# Crystals of space group Pnma: minimum direct gaps

Below are 9 crystals of space group Pnma. We calculated their minimum direct gaps with LAK, using VASP. Structure relaxation was a separate step. It used another method, PBE. The column with mean atomic mass is not a result of the calculations. It follows directly from the formula.

| crystal | mean atomic mass (u) | minimum direct gap (eV) |
|---|---|---|
| AgTe | 117.73 | 0.61 |
| TaTlS3 | 96.30 | 1.00 |
| AgSe | 93.42 | 0.82 |
| SnS | 75.38 | 1.63 |
| CdSnO3 | 55.82 | 1.57 |
| VCdAgO4 | 47.89 | 2.50 |
| BaSeO4 | 46.72 | 4.62 |
| Li2HIO | 31.56 | 4.84 |
| TiO2 | 26.62 | 3.78 |

Crystals with a higher mean atomic mass tend to have a smaller minimum direct gap. Compare TaTlS3 (mean atomic mass 96.30 u, minimum direct gap 1.00 eV) with AgSe (mean atomic mass 93.42 u, minimum direct gap 0.82 eV). TaTlS3 has the higher mean atomic mass, yet the larger minimum direct gap.

The minimum direct gap is largest for Li2HIO (4.84 eV) and smallest for AgTe (0.61 eV). Of the crystals listed, 5 contain oxygen. Their minimum direct gap averages 3.46 eV, against 1.01 eV for the others.